Listed below are 13 crystals that contain tungsten with their mean nearest-neighbour distance and formation energy, as obtained from rSCAN calculations in VASP. The mean atomic mass listed in the table follows from the formula of each crystal rather than from the computed results.

| crystal | structure | mean atomic mass (u) | mean nearest-neighbour distance (Å) | formation energy (eV/atom) |
|---|---|---|---|---|
| W2SiGe | Cmmm | 117.1 | 2.545 | 0.41 |
| Ta2WMo | Heusler | 160.4 | 2.788 | −0.14 |
| TaWC2 | P4/mmm | 97.2 | 2.199 | −0.25 |
| Al10WMo | P321 | 45.8 | 2.731 | −0.23 |
| Ag3Ir3W4Mo2 | Pm | 152.3 | 2.712 | 0.25 |
| PdWGe | P-62m | 121.0 | 2.475 | 0.15 |
| ReW3 | P4/mmm | 184.4 | 2.718 | 0.02 |
| PtWGe | P-62m | 150.5 | 2.465 | 0.13 |
| TiWN2 | Pmm2 | 64.9 | 2.146 | −1.23 |
| WN | WC type | 98.9 | 2.194 | −0.20 |
| TiAl10W | P312 | 41.8 | 2.751 | −0.20 |
| WGe | WC type | 128.2 | 2.567 | 0.24 |
| Ru3W | P6_3/mmc | 121.8 | 2.677 | −0.05 |

The largest mean nearest-neighbour distance in the table is found for Ta2WMo (2.788 Å), the smallest for TiWN2 (2.146 Å). No clear relation between the mean atomic mass and the mean nearest-neighbour distance is seen in this table.